Below are calculated minimum direct gap, density and volume per atom for 7 crystals that contain strontium. The calculations used WC and ran in Quantum ESPRESSO. The mean atomic mass is bookkeeping. It follows from the formula of each crystal.

```
crystal                    minimum direct gap (eV)  mean atomic mass (u)  density (g/cm³)  volume per atom (Å³)
Sr3SeO2 (P-3m1)                               1.84                  62.3              5.0                 20.55
SrO (rock salt)                               3.26                  51.8              5.1                 16.84
Sr2TiSnO6 (I4/m)                              3.05                  43.8              5.8                 12.53
SrHfO3 (cubic perovskite)                     4.07                  62.8              7.5                 13.90
SrZrO3 (cubic perovskite)                     3.58                  45.4              5.3                 14.14
SrMg2Sb2 (P-3m1)                              1.53                  76.0              4.3                 29.67
SrH2 (fluorite)                               2.60                  29.9              3.1                 16.00
```

At the top for minimum direct gap stands SrHfO3, with 4.07 eV. At the bottom stands SrMg2Sb2, with 1.53 eV. As a rule, the density goes up with the minimum direct gap. It is a tendency, not a law. Not every crystal fits. SrO has a larger minimum direct gap than Sr2TiSnO6, 3.26 eV against 3.05 eV. Yet its density is lower, 5.1 g/cm³ against 5.8 g/cm³.